Each row is one of 6 single layers that contain bromine. The columns hold the band gap and mean nearest-neighbour distance. We calculated them in SIESTA 5.4.2 with PBE+D3.

| crystal | band gap (eV) | mean nearest-neighbour distance (Å) |
|---|---|---|
| BiBr3 | 3.0 | 2.92 |
| CdIBr | 2.6 | 2.90 |
| MgBr2 | 5.1 | 2.70 |
| MgCdBr4 | 3.6 | 2.73 |
| InBiBr6 | 2.7 | 2.76 |
| InBr3 | 2.8 | 2.74 |

The band gap and the mean nearest-neighbour distance mostly move in opposite directions here. Where the band gap is larger, the mean nearest-neighbour distance is usually smaller. Compare BiBr3 with InBiBr6. The band gap is 3.0 eV for BiBr3 and 2.7 eV for InBiBr6. By the tendency, you would expect the opposite of what we find: the mean nearest-neighbour distance of BiBr3 is larger, 2.92 Å against 2.76 Å.